I computed the lattice parameter c and volume per atom of 7 crystals of space group C2/c that contain carbon at the SevenNet-0 level with SevenNet 0.13.0, and the table below summarizes the values. The column with the mean atomic mass is determined by the formula of each crystal rather than by the calculations.

```json
[
  {"crystal": "K2CO3", "c (Å)": 6.96, "mean atomic mass (u)": 23, "volume per atom (Å³)": 16.4},
  {"crystal": "Li2CO3", "c (Å)": 6.41, "mean atomic mass (u)": 12, "volume per atom (Å³)": 10.3},
  {"crystal": "Zr2CN", "c (Å)": 5.73, "mean atomic mass (u)": 52, "volume per atom (Å³)": 12.8},
  {"crystal": "CO2", "c (Å)": 7.32, "mean atomic mass (u)": 15, "volume per atom (Å³)": 7.9},
  {"crystal": "Ta2VC3", "c (Å)": 5.38, "mean atomic mass (u)": 75, "volume per atom (Å³)": 10.6},
  {"crystal": "ZrTaAlC3", "c (Å)": 5.53, "mean atomic mass (u)": 56, "volume per atom (Å³)": 11.5},
  {"crystal": "CsLuC2O6", "c (Å)": 7.92, "mean atomic mass (u)": 43, "volume per atom (Å³)": 16.0}
]
```

- Of the crystals in the table, CsLuC2O6 has the largest lattice parameter c (7.92 Å) and Ta2VC3 the smallest (5.38 Å).
- In general, the mean atomic mass is lower where the lattice parameter c is larger, though not in every case.
- The tendency does not hold for CsLuC2O6 and Li2CO3. The lattice parameter c of CsLuC2O6 is larger (7.92 Å, against 6.41 Å for Li2CO3). Its mean atomic mass is higher (43 u, against 12 u).
- The mean lattice parameter c is 7.15 Å among the 4 crystals that contain oxygen and 5.55 Å among the others.